The table below lists the maximum atomic spin moment and maximum gap near the Fermi level of 11 point defects in crystals that contain aluminium, all calculated with PBE in VASP.

```
crystal      crystal structure                                               defect  max. spin moment of an atom (μB)  max. gap near the Fermi level (eV)
AlN                zinc blende                                             12.5% Zn                             0.157                                 3.0
YAlO3                      R32                          Y vacancy, cell of 39 atoms                             0.363                                 4.0
RbKAl2Ge2O8                 P3                                              12.5% H                             0.278                                 2.0
Al2AsP                    P3m1  Al vacancy (next to 1 As and 3 P), cell of 35 atoms                             0.151                                 1.7
AlGa2InO6                   Cm                           Zn-doped, cell of 30 atoms                             0.180                                 2.1
AlGaB4N6                  P3m1                           Ge-doped, cell of 48 atoms                             0.289                                 1.7
Al2SiO5                   Pnma                           Zn-doped, cell of 32 atoms                             0.123                                 4.5
AlGaIn2N4                  I-4                           Cd-doped, cell of 32 atoms                             0.134                                 0.7
LaYAl2O6                   R32                          Y vacancy, cell of 39 atoms                             0.251                                 4.5
AlGa2N3                  I-4m2           N vacancy (next to 4 Ga), cell of 29 atoms                             0.080                                 1.9
AlGa5P6                   P3m1           Ga vacancy (site 1 of 5), cell of 47 atoms                             0.227                                 0.9
```

The Y vacancy in YAlO3 stands out with the largest maximum atomic spin moment in the table (0.363 μB), while the smallest maximum atomic spin moment belongs to the N vacancy in AlGa2N3 (0.080 μB). If you compare the maximum atomic spin moment with the maximum gap near the Fermi level crystal by crystal, no clear trend appears.